# Calculated density of states near the Fermi level, surface energy and work function of films with (110) faces

The table lists density of states near the Fermi level, surface energy and work function for 9 films with (110) faces. All values were calculated with rev-vdW-DF2 in CP2K.

| crystal | crystal structure | film | DOS within 0.2 eV of the Fermi level (states/eV per atom) | surface energy (J/m²) | work function (eV) |
|---|---|---|---|---|---|
| HfTiN2(110) | P4/mmm | 8.8 Å | 0.52 | 1.8 | 2.5 |
| Ti2AlCu(110) | Pmmm | 9.2 Å | 1.13 | 1.9 | 4.4 |
| HfPdBi(110) | I4mm | 14.3 Å | 0.67 | 1.2 | 4.2 |
| W(110) | bcc | 11.2 Å | 0.68 | 3.7 | 5.0 |
| CaHg(110) | CsCl type | 15.8 Å | 0.66 | 0.7 | 3.3 |
| WSiGe(110) | I4mm | 13.8 Å | 0.57 | 2.2 | 4.6 |
| TiNbGa2(110) | Pmmm | 9.1 Å | 0.85 | 1.7 | 4.9 |
| Hf2CN(110) | P4/mmm | 4.5 Å | 0.30 | 2.1 | 2.8 |
| InP(110) | rock salt | 5.9 Å | 0.72 | 0.9 | 4.9 |

The density of states near the Fermi level ranges from 0.30 states/eV per atom for Hf2CN(110) to 1.13 states/eV per atom for Ti2AlCu(110). Where the density of states near the Fermi level is higher, the work function is mostly larger too. An exception: Ti2AlCu(110) has a higher density of states near the Fermi level than W(110) (1.13 states/eV per atom against 0.68 states/eV per atom), yet its work function of 4.4 eV is smaller than the 5.0 eV of W(110). HfPdBi(110) is another exception. It has the higher density of states near the Fermi level (0.67 states/eV per atom against 0.57 states/eV per atom for WSiGe(110)), but its work function is smaller: 4.2 eV against 4.6 eV. The 3 crystals that contain hafnium have a mean density of states near the Fermi level of 0.50 states/eV per atom. The others have a mean of 0.77 states/eV per atom.